**A table of maximum zone-centre phonon frequency without LO shift, shear modulus, density and bulk modulus for crystals of space group Immm**

For 9 crystals of space group Immm, we calculate the maximum zone-centre phonon frequency without LO shift, shear modulus, density and bulk modulus with PET-OMAD-S, running the calculations in UPET, and collect the results in the table below.

```
crystal,"max. phonon at Γ, no LO shift (cm⁻¹)",shear modulus (GPa),density (g/cm³),bulk modulus (GPa)
Ba2Hf2SiCl5,433,8.6,5.5,39.0
MgHg2Se3,192,20.3,8.3,64.3
MgZn2Se3,239,38.1,5.7,73.8
NbPt2,198,105.4,17.2,237.6
HfTi2N3,590,149.9,8.7,255.2
Zr2Ti2NbN5,600,133.8,6.9,258.1
MoB4,837,224.1,5.5,272.1
Nb5C2N3,666,151.1,8.2,290.6
ZrTa6C7,670,155.7,13.4,293.1
```

Crystals with a higher bulk modulus mostly have a higher shear modulus as well. The trend does not hold for Zr2Ti2NbN5 and HfTi2N3. The bulk modulus of Zr2Ti2NbN5 (258.1 GPa) exceeds that of HfTi2N3 (255.2 GPa), while the shear modulus of Zr2Ti2NbN5 (133.8 GPa) is lower than the 149.9 GPa of HfTi2N3.